For 9 crystals of space group I4/mcm that contain silicon, the table gives the density and mean nearest-neighbour distance as we calculate them with LDA, using CP2K. Unlike the other columns, the mean atomic mass follows directly from the formula.

| crystal | density (g/cm³) | mean nearest-neighbour distance (Å) | mean atomic mass (u) |
|---|---|---|---|
| Mo5SiB2 | 9.01 | 2.2831 | 66.2 |
| Zr2Si | 6.33 | 2.7241 | 70.2 |
| La5Si3 | 6.09 | 2.9662 | 97.4 |
| V5SiB2 | 5.93 | 2.1474 | 38.1 |
| TiV4Si3 | 5.49 | 2.4214 | 42.0 |
| NiSi2 | 5.35 | 2.3849 | 38.3 |
| MnSi2 | 5.14 | 2.3710 | 37.0 |
| Ti5SiB2 | 4.71 | 2.2407 | 36.1 |
| Ca5Si3 | 2.31 | 2.8788 | 35.6 |

The density ranges from 2.31 g/cm³ for Ca5Si3 to 9.01 g/cm³ for Mo5SiB2. As a tendency, the table pairs a higher mean atomic mass with a higher density. The tendency does not hold for La5Si3 and Mo5SiB2. Although La5Si3 has the higher mean atomic mass of the two, 97.4 u against 66.2 u, its density of 6.09 g/cm³ is lower than the 9.01 g/cm³ of Mo5SiB2. Although the atoms of La5Si3 are heavier, it is the less dense of the two because they take up more room, with a volume per atom of 26.54 Å³ against 12.19 Å³ for Mo5SiB2.